The table below lists the layer spacing and mean nearest-neighbour distance of 11 sheets that contain antimony, all calculated with PET-MAD-S 1.6+D3(BJ) in UPET 0.3.1.

```
crystal,form,layer spacing (Å),mean nearest-neighbour distance (Å)
In2BiSbTe6,2 layers,10.149,2.96
BiSbS3,"turned 180°, S over S",10.101,2.73
Bi2Sb2Te3Se3,2 layers,10.009,2.89
Sb2TeSeS,2 layers,9.715,2.85
Sb4Se3S3,3 layers,9.569,2.73
Sb2Te2S,3 layers,9.924,2.89
InBiSb4Te9,2 layers,10.421,2.99
BiSb5Te9,2 layers,10.532,3.02
Bi2Sb2Te5Se,2 layers,10.409,3.02
GaSbSe2S,"parallel, Se over S",9.935,2.62
InSbTe2Se,2 layers,9.977,2.89
```

The mean nearest-neighbour distance and the layer spacing broadly rise together: the crystals with a larger mean nearest-neighbour distance are, for the most part, those with a larger layer spacing. This does not hold for every pair. Although the mean nearest-neighbour distance of Sb2Te2S (2.89 Å) is larger than that of BiSbS3 (2.73 Å), the layer spacing of Sb2Te2S is smaller: 9.924 Å against 10.101 Å.

Likewise, Sb2TeSeS has a larger mean nearest-neighbour distance than GaSbSe2S (2.85 Å and 2.62 Å respectively), while its layer spacing is smaller (9.715 Å and 9.935 Å). Looking down the layer spacing column, the values run from 9.569 Å for Sb4Se3S3 up to 10.532 Å for BiSb5Te9. Averaged over the 6 crystals that contain bismuth, the layer spacing comes to 10.270 Å, compared with 9.824 Å for the rest.